Films that contain aluminium compared by surface energy, mean nearest-neighbour distance and density of states near the Fermi level

The table lists surface energy, mean nearest-neighbour distance and density of states near the Fermi level for 13 films that contain aluminium, all calculated at the PBEsol level with VASP.

| crystal | crystal structure | film | surface energy (J/m²) | mean nearest-neighbour distance (Å) | DOS within 0.2 eV of the Fermi level (states/eV per atom) |
|---|---|---|---|---|---|
| Li9Al4(001) | P-1 | 10.3 Å | 0.77 | 2.6891 | 0.308 |
| MgAl(10-10) | R-3m | 4.4 Å | 0.89 | 2.8239 | 0.420 |
| Al3Cu2(001) | Immm | 13.9 Å | 1.01 | 2.6269 | 0.326 |
| AlCuAg(100) | C2/m | 13.1 Å | 1.26 | 2.6424 | 0.317 |
| AlNi2As(010) | Pmc2_1 | 16.7 Å | 1.31 | 2.3222 | 0.442 |
| Al2CuPt(001) | P2_1 | 9.6 Å | 1.38 | 2.4850 | 0.319 |
| Al6Co(100) | I4/mmm | 7.0 Å | 1.60 | 2.5960 | 0.609 |
| TiAlN2(11-20) | P3m1 | 9.5 Å | 1.79 | 1.8782 | 0.410 |
| TiAlCo2(110) | P4/mmm | 8.3 Å | 2.01 | 2.4232 | 0.459 |
| VAl3(100) | I4/mmm | 7.5 Å | 2.09 | 2.6381 | 0.672 |
| NbAl3(100) | I4/mmm | 5.8 Å | 2.20 | 2.6939 | 0.680 |
| AlCo(110) | CsCl type | 6.0 Å | 2.46 | 2.4149 | 0.861 |
| AlFeCo2(110) | Heusler | 6.0 Å | 2.61 | 2.3931 | 0.822 |

The density of states near the Fermi level mostly follows the surface energy: the higher the one, the higher the other, with some exceptions. Compare Al2CuPt(001) with MgAl(10-10). The surface energy of Al2CuPt(001) is 1.38 J/m², that of MgAl(10-10) 0.89 J/m², and yet the density of states near the Fermi level of Al2CuPt(001) (0.319 states/eV per atom) is lower than that of MgAl(10-10) (0.420 states/eV per atom). Of all entries, AlCo(110) has the highest density of states near the Fermi level (0.861 states/eV per atom) and Li9Al4(001) the lowest (0.308 states/eV per atom). The 4 crystals that contain cobalt have a mean density of states near the Fermi level of 0.688 states/eV per atom. The others average 0.433 states/eV per atom.